This page collects 9 crystals that contain oxygen together with their mean nearest-neighbour distance and band gap, which we calculated with r2SCAN+D3(BJ) using GPAW 26.7.0. While the other values are calculated, the mean atomic mass is read off from the composition given by the formula.

| crystal | mean nearest-neighbour distance (Å) | band gap (eV) | mean atomic mass (u) |
|---|---|---|---|
| ZnO (P4_2/mnm) | 1.9300 | 1.23 | 41 |
| CdSnO2 (P4mm) | 2.1749 | 0.63 | 66 |
| Sr3MgO (Pm-3m) | 2.8611 | 0.00 | 61 |
| SiO2 (P6_322) | 1.6145 | 6.21 | 20 |
| ZnBe3O4 (I-42m) | 1.6955 | 5.18 | 20 |
| GeO2 (P6_322) | 1.7388 | 3.97 | 35 |
| CO2 (P6_322) | 1.3760 | 6.23 | 15 |
| AlInO3 (R3m) | 1.9743 | 1.13 | 38 |
| SnO2 (Fd-3m) | 1.9026 | 2.63 | 50 |

The mean nearest-neighbour distance ranges from 1.3760 Å for CO2 up to 2.8611 Å for Sr3MgO. There is no exception here: the crystal that comes first by band gap comes last by mean nearest-neighbour distance, and so on down the list. The series CO2 1.3760 Å, SiO2 1.6145 Å, GeO2 1.7388 Å replaces one element by the next heavier one in its group, and the mean nearest-neighbour distance increases each time.